This entry records calculated transverse speed of sound, entropy at 298 K, mean nearest-neighbour distance and Poisson's ratio for 15 crystals of two elements. All values were obtained with r2SCAN as implemented in VASP 6.6.1.

\begin{tabular}{lrrrrr}
\hline
crystal & structure & transverse speed of sound (km/s) & entropy at 298 K (J/(K·mol of atoms)) & mean nearest-neighbour distance (Å) & Poisson's ratio \\
\hline
HgTe & P3\_221 & 1.087 & 56.26 & 2.72 & 0.2141 \\
Au3Rh & Cu3Au type & 1.138 & 44.78 & 2.86 & 0.4387 \\
InAs & rock salt & 2.180 & 44.45 & 2.84 & 0.3049 \\
InAs & zinc blende & 2.281 & 38.39 & 2.65 & 0.2850 \\
CaCl2 & Pnnm & 2.494 & 36.15 & 2.75 & 0.2687 \\
NbPt & Pmma & 2.751 & 35.98 & 2.78 & 0.3043 \\
CaCl2 & fluorite & 2.465 & 35.06 & 2.90 & 0.3462 \\
OsRe & Pmma & 3.371 & 33.82 & 2.69 & 0.2534 \\
InP & wurtzite & 2.700 & 31.77 & 2.55 & 0.2847 \\
HfS2 & Fd-3m & 2.386 & 29.64 & 2.54 & 0.2248 \\
Al2Cu & I4/mcm & 3.113 & 27.50 & 2.50 & 0.3299 \\
TiN & zinc blende & 4.633 & 16.38 & 1.98 & 0.3133 \\
Al2O3 & Cmc2\_1 & 4.328 & 13.72 & 1.72 & 0.2836 \\
AlN & R3m & 6.405 & 9.48 & 1.89 & 0.2391 \\
SiO2 & Pa-3 & 7.336 & 8.04 & 1.82 & 0.2169 \\
\hline
\end{tabular}

A higher entropy at 298 K generally goes together with a lower transverse speed of sound in this table. The tendency does not hold for NbPt and HfS2. Although the entropy at 298 K of NbPt is higher (35.98 J/(K·mol of atoms), compared with 29.64 J/(K·mol of atoms)), its transverse speed of sound of 2.751 km/s is higher than the 2.386 km/s of HfS2.

Averaged over the 3 crystals that contain aluminium, the transverse speed of sound is 4.615 km/s. For the others the average is 2.902 km/s. SiO2 shows the highest transverse speed of sound, 7.336 km/s, whereas HgTe shows the lowest, 1.087 km/s.